The table below gives ionisation energy, electron affinity and band gap for 7 sheets that contain oxygen, calculated with PBE using CP2K. The structures used here are not relaxed with the same method. They were relaxed earlier with rev-vdW-DF2.

| crystal | form | ionisation energy (eV) | electron affinity (eV) | band gap (eV) |
|---|---|---|---|---|
| HfSnO3 | single layer | 5.47 | 1.8 | 3.661 |
| SnPbO2 | single layer | 4.54 | 2.1 | 2.479 |
| CdMoTeO6 | 2 layers | 7.96 | 4.9 | 3.054 |
| WO2 | turned 180°, O over W | 6.31 | 5.1 | 1.225 |
| WBr2O2 | single layer | 6.78 | 6.1 | 0.712 |
| WO2F2 | single layer | 8.82 | 6.8 | 2.030 |
| NiPtO4 | single layer | 7.38 | 6.8 | 0.582 |

As a rule, the ionisation energy is higher where the electron affinity is larger. This is a tendency, not a strict law. Compare WBr2O2 with CdMoTeO6. Although WBr2O2 has the larger electron affinity (6.1 eV, against 4.9 eV), its ionisation energy of 6.78 eV is lower than the 7.96 eV of CdMoTeO6. Of the crystals listed, WO2F2 has the highest ionisation energy (8.82 eV) and SnPbO2 the lowest (4.54 eV).